Below you'll find the minimum direct gap and effective hole mass of 9 crystals of three elements. Everything was calculated in VASP at the rSCAN level. The atomic positions and cells were relaxed with LDA first.

\begin{tabular}{lrrr}
\hline
crystal & structure & minimum direct gap (eV) & hole mass (mₑ) \\
\hline
YScN2 & P4/mmm & 0.34 & 0.36 \\
YTaO4 & P-4m2 & 3.33 & 1.29 \\
Al3Ga2As5 & R3m & 1.69 & 0.21 \\
InAsO4 & Cmcm & 2.70 & 1.64 \\
Sc2SeO2 & I4/mmm & 2.53 & 0.48 \\
B2PN & R3m & 1.63 & 0.28 \\
Sc4InN5 & R-3m & 1.78 & 0.40 \\
SiSe2O6 & P2\_1/c & 4.85 & 2.48 \\
Al3In2As5 & R3m & 1.21 & 0.22 \\
\hline
\end{tabular}

- In most cases, a crystal with a larger effective hole mass also has a larger minimum direct gap.
- One exception is YScN2 against Al3Ga2As5: YScN2 has the larger effective hole mass (0.36 mₑ versus 0.21 mₑ), but its minimum direct gap is smaller, 0.34 eV versus 1.69 eV.
- The 4 crystals that contain oxygen have a mean effective hole mass of 1.47 mₑ, the rest 0.29 mₑ.
- The range of effective hole mass runs from 0.21 mₑ for Al3Ga2As5 up to 2.48 mₑ for SiSe2O6.